Here are the volume per atom and density of 10 crystals of three elements, as obtained from r2SCAN+rVV10 calculations with the unnamed code. The mean atomic mass is given by the composition, so it does not come out of the calculations.

```json
[
  {"crystal": "KSi2Sb3", "structure": "P-3m1", "volume per atom (Å³)": 26.6, "mean atomic mass (u)": 76.8, "density (g/cm³)": 4.783},
  {"crystal": "Cu2SiO3", "structure": "P-6m2", "volume per atom (Å³)": 10.1, "mean atomic mass (u)": 33.9, "density (g/cm³)": 5.543},
  {"crystal": "ZnSnI6", "structure": "Fm-3m", "volume per atom (Å³)": 46.7, "mean atomic mass (u)": 118.2, "density (g/cm³)": 4.199},
  {"crystal": "Lu3SbAs4", "structure": "Pm-3m", "volume per atom (Å³)": 23.2, "mean atomic mass (u)": 118.3, "density (g/cm³)": 8.449},
  {"crystal": "BaTiO3", "structure": "P1", "volume per atom (Å³)": 12.8, "mean atomic mass (u)": 46.6, "density (g/cm³)": 6.032},
  {"crystal": "K2AuH3", "structure": "P-3m1", "volume per atom (Å³)": 16.7, "mean atomic mass (u)": 46.4, "density (g/cm³)": 4.606},
  {"crystal": "Be2As3P", "structure": "Cm", "volume per atom (Å³)": 16.1, "mean atomic mass (u)": 45.6, "density (g/cm³)": 4.693},
  {"crystal": "Hg2SbP3", "structure": "P-3m1", "volume per atom (Å³)": 20.4, "mean atomic mass (u)": 102.6, "density (g/cm³)": 8.362},
  {"crystal": "K2NiF4", "structure": "I4/mmm", "volume per atom (Å³)": 14.7, "mean atomic mass (u)": 30.4, "density (g/cm³)": 3.447},
  {"crystal": "ZnHg2Te3", "structure": "P6/mmm", "volume per atom (Å³)": 32.2, "mean atomic mass (u)": 141.6, "density (g/cm³)": 7.295}
]
```

ZnSnI6 has the largest volume per atom in the table at 46.7 Å³, and Cu2SiO3 the smallest volume per atom at 10.1 Å³. There is a tendency for the mean atomic mass to be higher where the volume per atom is larger. Compare Be2As3P with BaTiO3: at 16.1 Å³ against 12.8 Å³, the volume per atom of Be2As3P is larger, while its mean atomic mass of 45.6 u is lower than the 46.6 u of BaTiO3.